# Results for crystals of four elements: density and mean nearest-neighbour distance

The table lists 11 crystals of four elements with their density and mean nearest-neighbour distance. We calculated these values with SOGGA, using VASP 6.6.1.

| crystal | density (g/cm³) | mean nearest-neighbour distance (Å) |
|---|---|---|
| MgZn2SeS2 (I-4m2) | 3.898 | 2.37 |
| Mg2AlCuSe4 (I-42m) | 4.027 | 2.44 |
| Mg2Zn3TeSe4 (R3m) | 4.607 | 2.49 |
| In3AgAs2Se2 (P-4m2) | 5.738 | 2.61 |
| InAgTeSe (I2_12_12_1) | 6.004 | 2.64 |
| Al4CoNi2Cu (Pmmm) | 6.102 | 2.47 |
| CdCu2SnTe4 (I-42m) | 6.196 | 2.61 |
| Cu2HgSnSe4 (I-42m) | 6.623 | 2.44 |
| Ca3ZrHf2N6 (C2/m) | 7.078 | 2.28 |
| Zr4Ti4CdAg3 (I4mm) | 7.377 | 2.82 |
| Al4CoNi2Ir (Pmmm) | 8.219 | 2.48 |

The mean nearest-neighbour distance spans from 2.28 Å for Ca3ZrHf2N6 to 2.82 Å for Zr4Ti4CdAg3. In this set, the mean nearest-neighbour distance does not follow the density in any clear way.